**Density, formation energy and mean nearest-neighbour distance of crystals of space group C2 that contain lead**

This table holds calculated values of density, formation energy and mean nearest-neighbour distance for 7 crystals of space group C2 that contain lead. The calculations used PET-OMAD-S and were run in UPET 0.3.1. Unlike the other columns, the mean atomic mass comes from the formula and not from the calculations.

| crystal | density (g/cm³) | formation energy (eV/atom) | mean nearest-neighbour distance (Å) | mean atomic mass (u) |
|---|---|---|---|---|
| ScTaGePb3 | 11.51 | 0.0807 | 2.891 | 153.36 |
| ScTaGe2Pb2 | 10.75 | -0.0349 | 2.823 | 130.93 |
| ScTaGe3Pb | 9.78 | -0.1702 | 2.760 | 108.50 |
| Ge9Pb | 7.26 | 0.1827 | 2.658 | 86.09 |
| Ga9Pb | 7.15 | 0.0413 | 2.687 | 83.47 |
| Ge4Sn5PbC2 | 6.36 | 0.5049 | 2.451 | 92.94 |
| Si2Ge3Sn6Pb | 5.63 | 0.1052 | 2.634 | 99.46 |

As the mean nearest-neighbour distance grows, the formation energy tends to fall, though not in every case. ScTaGePb3 and ScTaGe3Pb go against this tendency. ScTaGePb3 has the larger mean nearest-neighbour distance (2.891 Å against 2.760 Å), yet its formation energy, 0.0807 eV/atom, is higher than that of ScTaGe3Pb, -0.1702 eV/atom. Ge4Sn5PbC2 reaches the highest formation energy in the table (0.5049 eV/atom), while ScTaGe3Pb has the lowest (-0.1702 eV/atom). The 3 crystals that contain tantalum have a mean formation energy of -0.0415 eV/atom, the others one of 0.2085 eV/atom.